**Density, shortest interatomic distance and volume per atom for a set of crystals of two elements**

Calculations with PBE in the unnamed plane-wave code provided the density, shortest interatomic distance and volume per atom of the 10 crystals of two elements in the table.

| crystal | structure | density (g/cm³) | shortest distance (Å) | volume per atom (Å³) |
|---|---|---|---|---|
| CsBr | zinc blende | 2.6 | 3.55 | 68.74 |
| PbTe | zinc blende | 5.6 | 3.18 | 49.34 |
| InSb | P3_121 | 6.0 | 2.90 | 32.64 |
| SrF2 | fluorite | 4.2 | 2.54 | 16.75 |
| HfSi2 | Cmcm | 7.9 | 2.42 | 16.39 |
| AlP | P6_422 | 2.6 | 2.41 | 18.60 |
| GaN | CsCl type | 6.7 | 2.38 | 10.32 |
| PbO2 | rutile | 8.9 | 2.21 | 14.82 |
| W2N | P-3m1 | 17.1 | 2.18 | 12.36 |
| BN | rock salt | 3.8 | 1.75 | 5.37 |

In general, the shortest interatomic distance is larger where the volume per atom is larger. AlP and SrF2 do not follow this trend. AlP has the larger volume per atom (18.60 Å³ against 16.75 Å³), but its shortest interatomic distance is smaller (2.41 Å against 2.54 Å). The shortest interatomic distance ranges from 1.75 Å for BN to 3.55 Å for CsBr.